### Calculated bulk modulus, maximum zone-centre phonon frequency without LO shift and shear modulus of crystals that contain lithium

For 13 crystals that contain lithium, the bulk modulus, maximum zone-centre phonon frequency without LO shift and shear modulus were calculated with SevenNet-0, using SevenNet. The table collects the results. The column of mean atomic masses is derived from the formulas rather than computed.

```
crystal             bulk modulus (GPa)  max. phonon at Γ, no LO shift (cm⁻¹)  shear modulus (GPa)  mean atomic mass (u)
LiTaO3 (R-3c)                    137.7                                   870                87.12                    47
Li2NbVO6 (R-3)                   125.7                                   814                71.75                    25
NaLiSc2O4 (C2/m)                  98.6                                   535                54.71                    23
LiMg5O3F5 (R3m)                   78.3                                   630                40.21                    19
Li2VInO4 (P2/m)                   98.9                                   507                36.12                    30
CsLiTa2O6 (Pmm2)                  34.2                                   895                22.81                    60
Li2NbVO6 (Amm2)                   61.2                                   895                17.05                    25
LiMn2Se4 (spinel)                 32.3                                   275                11.27                    62
CaLi5 (P6/mmm)                    18.7                                   314                 9.40                    12
Li2HgSiTe4 (I-42m)                24.5                                   332                 8.81                    94
Li3Cu (Cu3Au type)                29.7                                   369                 7.29                    21
LiAgCl2 (Pmn2_1)                  24.9                                   325                 5.88                    46
BaLiBi (P-62m)                    25.1                                   196                 4.88                   118
```

The bulk modulus ranges from 18.7 GPa for CaLi5 to 137.7 GPa for LiTaO3. There is a tendency for the bulk modulus to be higher in crystals whose shear modulus is higher. Compare CaLi5 with BaLiBi: a higher shear modulus for CaLi5 (9.40 GPa against 4.88 GPa) comes with a lower bulk modulus (18.7 GPa against 25.1 GPa). For the bulk modulus, the mean is 90.7 GPa over the 7 crystals that contain oxygen and 25.9 GPa over all others. These results say nothing about whether each crystal can be made, and some of the crystals exist only on paper.